Crystals of space group Pmmm that contain antimony: lattice parameter b, formation energy and lattice parameter a

The table lists 6 crystals of space group Pmmm that contain antimony. For each, it gives the lattice parameter b, formation energy and lattice parameter a. All values were calculated with PET-OMat-S in UPET 0.3.1.

| crystal | b (Å) | formation energy (eV/atom) | a (Å) |
|---|---|---|---|
| LiLaCdSb2 | 4.3765 | −0.58 | 4.254 |
| LiSbS2 | 3.7596 | −0.45 | 3.416 |
| Ti2AlSb | 4.0991 | −0.30 | 3.907 |
| Ti4Al2BiSb | 4.5724 | −0.18 | 3.939 |
| CaLiAlSb2 | 5.3454 | −0.11 | 4.318 |
| AgSbS2 | 3.8701 | −0.03 | 3.572 |

- CaLiAlSb2 has the largest lattice parameter a in the table, at 4.318 Å. LiSbS2 has the smallest, at 3.416 Å.
- The lattice parameter a and the lattice parameter b tend to rise together. A larger lattice parameter a usually comes with a larger lattice parameter b. Some crystals may not follow.
- An exception is LiLaCdSb2 compared with Ti4Al2BiSb. Its lattice parameter a is larger: 4.254 Å versus 3.939 Å. Its lattice parameter b is smaller: 4.3765 Å versus 4.5724 Å.
- 3 of the crystals contain aluminium. Their mean lattice parameter a is 4.055 Å. For the others it is 3.747 Å.